## Table of electron affinity, ionisation energy and band gap for films that contain nitrogen

The table below lists the electron affinity, ionisation energy and band gap of 8 films that contain nitrogen, all calculated with rev-vdW-DF2 in CP2K 2026.2. Before these calculations, the structures had already been relaxed with PBE.

<table>
<tr><th>crystal</th><th>crystal structure</th><th>film</th><th>electron affinity (eV)</th><th>ionisation energy (eV)</th><th>band gap (eV)</th></tr>
<tr><td>ScAl2InN4(11-20)</td><td>R-3m</td><td>6.2 Å</td><td>4.64</td><td>4.811</td><td>0.17</td></tr>
<tr><td>YSc4N5(100)</td><td>C2/m</td><td>18.8 Å</td><td>3.83</td><td>4.105</td><td>0.28</td></tr>
<tr><td>ScN(001)</td><td>rock salt</td><td>4.5 Å</td><td>3.14</td><td>3.651</td><td>0.52</td></tr>
<tr><td>Sc4InN5(010)</td><td>Immm</td><td>9.1 Å</td><td>3.46</td><td>4.205</td><td>0.75</td></tr>
<tr><td>Ga2InN3(010)</td><td>Imm2</td><td>10.0 Å</td><td>5.28</td><td>6.080</td><td>0.80</td></tr>
<tr><td>AlBN2(11-20)</td><td>R3m</td><td>4.3 Å</td><td>3.99</td><td>4.958</td><td>0.97</td></tr>
<tr><td>Si3N4(0001)</td><td>P6_3/m</td><td>7.3 Å</td><td>4.11</td><td>6.019</td><td>1.90</td></tr>
<tr><td>AlBPN(11-20)</td><td>P3m1</td><td>6.3 Å</td><td>3.61</td><td>5.560</td><td>1.95</td></tr>
</table>

AlBPN(11-20) has the largest band gap in the table, at 1.95 eV, and ScAl2InN4(11-20) has the smallest band gap, at 0.17 eV. If you compare two crystals from the table, the one with the higher ionisation energy usually also has the larger band gap. The tendency does not hold for ScAl2InN4(11-20) and ScN(001). The ionisation energy of ScAl2InN4(11-20) is higher, 4.811 eV compared with 3.651 eV, but its band gap, 0.17 eV, is smaller than that of ScN(001), 0.52 eV. Another exception appears when Ga2InN3(010) is compared with AlBPN(11-20). Although Ga2InN3(010) has the higher ionisation energy of the two (6.080 eV versus 5.560 eV), its band gap of 0.80 eV is smaller than the value of 1.95 eV found for AlBPN(11-20). The mean band gap is 0.43 eV among the 4 crystals that contain scandium and 1.41 eV among the rest.